## Mean nearest-neighbour distance and band gap for crystals of space group R-3 that contain oxygen

The table lists 14 crystals of space group R-3 that contain oxygen with their mean nearest-neighbour distance and band gap, calculated with SCAN in VASP. The column of mean atomic mass was obtained from the formula alone.

```
crystal	mean nearest-neighbour distance (Å)	band gap (eV)	mean atomic mass (u)
Ba2LaTaO6	2.180	4.18	69.05
VAuO3	1.880	0.56	59.18
In6WO12	2.019	2.60	56.04
In6TeO12	2.023	1.79	53.08
In6MoO12	2.018	2.66	51.41
CrIn6O12	1.979	1.02	49.10
La2ScAlO6	2.027	4.99	44.58
VAgO3	1.871	1.53	41.36
LiSbO3	1.990	3.69	35.34
CaPtB2O6	1.536	2.84	35.28
VCuO3	1.829	0.70	32.50
LaScB2O6	1.557	5.35	30.15
LiNbO3	1.953	4.16	29.57
LiVO3	1.795	2.83	21.18
```

The mean nearest-neighbour distance ranges from 1.536 Å for CaPtB2O6 to 2.180 Å for Ba2LaTaO6. A larger mean nearest-neighbour distance tends to go with a higher mean atomic mass, though not in every case.

An exception is La2ScAlO6: its mean nearest-neighbour distance is larger than that of VAuO3 (2.027 Å against 1.880 Å), yet its mean atomic mass is lower (44.58 u against 59.18 u). In the series VCuO3 1.829 Å, VAgO3 1.871 Å, VAuO3 1.880 Å, one element is replaced by the next one down its group, and the mean nearest-neighbour distance rises at each step.